# Computed lattice parameter a, formation energy and density of crystals of space group P3m1 that contain hydrogen

The data cover 6 crystals of space group P3m1 that contain hydrogen. Their lattice parameter a, formation energy and density were computed in UPET 0.3.1 at the PET-OMAD-S level. The mean atomic mass is not a result of the calculations. It follows from the formula.

<table>
<tr><th>crystal</th><th>a (Å)</th><th>mean atomic mass (u)</th><th>formation energy (eV/atom)</th><th>density (g/cm³)</th></tr>
<tr><td>SrAlSnH</td><td>4.48</td><td>59</td><td>-0.482</td><td>4.5</td></tr>
<tr><td>Sr2PH</td><td>4.37</td><td>52</td><td>-0.807</td><td>3.0</td></tr>
<tr><td>SrAlGeH</td><td>4.23</td><td>47</td><td>-0.545</td><td>4.2</td></tr>
<tr><td>SrAlSiH</td><td>4.20</td><td>36</td><td>-0.469</td><td>3.2</td></tr>
<tr><td>AlGePbH</td><td>4.18</td><td>77</td><td>0.141</td><td>6.8</td></tr>
<tr><td>CaGeBH</td><td>3.64</td><td>31</td><td>-0.385</td><td>4.0</td></tr>
</table>

A larger lattice parameter a tends to go with a lower formation energy. The rule does not hold for every pair. SrAlSnH and Sr2PH go against this tendency. SrAlSnH has the larger lattice parameter a of the two (4.48 Å against 4.37 Å). Yet its formation energy is higher (-0.482 eV/atom against -0.807 eV/atom). A mean lattice parameter a of 4.02 Å holds for the 3 crystals that contain germanium. The remaining crystals give a mean of 4.35 Å. SrAlSiH and AlGePbH agree closely in lattice parameter a, with 4.20 Å and 4.18 Å. They differ clearly in formation energy, with -0.469 eV/atom and 0.141 eV/atom. SrAlSnH has the largest lattice parameter a, with 4.48 Å. CaGeBH has the smallest, with 3.64 Å.